### Crystals that contain cobalt compared by mean nearest-neighbour distance and maximum atomic spin moment

Using VASP with r2SCAN, we calculated the mean nearest-neighbour distance and maximum atomic spin moment of 11 crystals that contain cobalt. Here are the numbers. Unlike the other columns, the mean atomic mass is simply worked out from the formula.

| crystal | mean nearest-neighbour distance (Å) | max. spin moment of an atom (μB) | mean atomic mass (u) |
|---|---|---|---|
| CoIr (R-3m) | 2.60 | 1.95 | 125.58 |
| Co5Ni2Si2Ge2 (P3m1) | 2.32 | 1.55 | 55.77 |
| CoCuMo2 (P3m1) | 2.60 | 1.61 | 78.59 |
| ZrCoF6 (Fm-3m) | 2.01 | 2.77 | 33.02 |
| Al6CoPtIr4 (P4/mmm) | 2.57 | 0.76 | 98.73 |
| ScCo5 (P6/mmm) | 2.45 | 1.81 | 56.60 |
| FeCo (WC type) | 2.48 | 2.81 | 57.39 |
| CoNi (WC type) | 2.46 | 1.91 | 58.81 |
| Co3Mo (P-6m2) | 2.48 | 1.89 | 68.19 |
| Mn4Al5Co (P4/mmm) | 2.57 | 2.83 | 41.36 |
| Al2CoAg (P4/mmm) | 2.55 | 0.73 | 55.19 |

For the maximum atomic spin moment, the range runs from 0.73 μB for Al2CoAg up to 2.83 μB for Mn4Al5Co. The mean atomic mass does not follow the maximum atomic spin moment in any obvious way here.